**Computed change in volume per atom and distance to the site's neighbours for niobium-doped crystals that contain carbon**

For 9 niobium-doped crystals that contain carbon, the change in volume per atom and distance to the site's neighbours were calculated with PET-OMat-S, using UPET, and are collected in the table.

```
crystal  crystal structure                      defect  change in volume (%)  mean distance to neighbours (Å)
ZrHfCN                 R3m  Nb-doped, cell of 28 atoms                -0.847                           2.3131
V2AlC             P6_3/mmc  Nb-doped, cell of 32 atoms                 1.670                           2.1353
SiC                 P6_3mc  Nb-doped, cell of 32 atoms                 2.334                           2.0432
Hf3C2N                Immm  Nb-doped, cell of 30 atoms                -0.535                           2.3019
TaSiC2                P3m1  Nb-doped, cell of 36 atoms                 0.035                           2.1138
Mo2C                 P-31m  Nb-doped, cell of 27 atoms                 0.703                           2.1588
Ti2VCN2              P-3m1  Nb-doped, cell of 24 atoms                 2.374                           2.1583
Hf4C3N               Pm-3m  Nb-doped, cell of 32 atoms                -0.638                           2.2855
Ti2AlC            P6_3/mmc  Nb-doped, cell of 32 atoms                 0.438                           2.1587
```

The distance to the site's neighbours ranges from 2.0432 Å for Nb-doped SiC to 2.3131 Å for Nb-doped ZrHfCN. Where the distance to the site's neighbours is larger, the change in volume per atom is usually smaller.

One exception is given by Nb-doped Mo2C and Nb-doped TaSiC2, with values of distance to the site's neighbours of 2.1588 Å and 2.1138 Å and values of change in volume per atom of 0.703 % and 0.035 %. Here the crystal with the larger distance to the site's neighbours, Nb-doped Mo2C, has the larger change in volume per atom. A similar distance to the site's neighbours, 2.1583 Å for Nb-doped Ti2VCN2 and 2.1587 Å for Nb-doped Ti2AlC, is accompanied by a clearly different change in volume per atom: 2.374 % and 0.438 % respectively. Among the listed crystals, 3 contain hafnium. Their mean distance to the site's neighbours is 2.3002 Å, compared with 2.1280 Å for the rest.